For 7 point defects in crystals that contain niobium we compute the substitution energy and change in volume per atom with BEEF-vdW in VASP. The table gives the values.

| crystal | crystal structure | defect | substitution energy (eV) | change in volume (%) |
|---|---|---|---|---|
| NbAlCo2 | Heusler | Ni-doped, cell of 32 atoms | 0.227 | 0.2 |
| Nb | bcc | Pt-doped, cell of 32 atoms | −1.627 | −0.8 |
| CaNbPd6 | P4/mmm | Mg-doped, cell of 32 atoms | 0.168 | −1.4 |
| NbAl5Ni2 | I4/mmm | Co-doped, cell of 32 atoms | 0.067 | −0.3 |
| NbN | WC type | Ge-doped, cell of 36 atoms | 4.510 | 0.3 |
| Nb2C | CdI2 type | Si-doped, cell of 27 atoms | 3.017 | 3.1 |
| TiNb2Mo3 | P4/mmm | Hf-doped, cell of 24 atoms | 0.362 | 0.7 |

- The change in volume per atom is largest for Si-doped Nb2C, at 3.1 %, and smallest for Mg-doped CaNbPd6, at −1.4 %.
- Crystals with a higher substitution energy mostly have a larger change in volume per atom as well.
- A case that does not fit is the comparison of Mg-doped CaNbPd6 (substitution energy 0.168 eV, change in volume per atom −1.4 %) with Pt-doped Nb (substitution energy −1.627 eV, change in volume per atom −0.8 %), where the higher substitution energy is accompanied by a smaller change in volume per atom.

All defects carry no charge. Their energies assume that atoms are exchanged with the pure elements.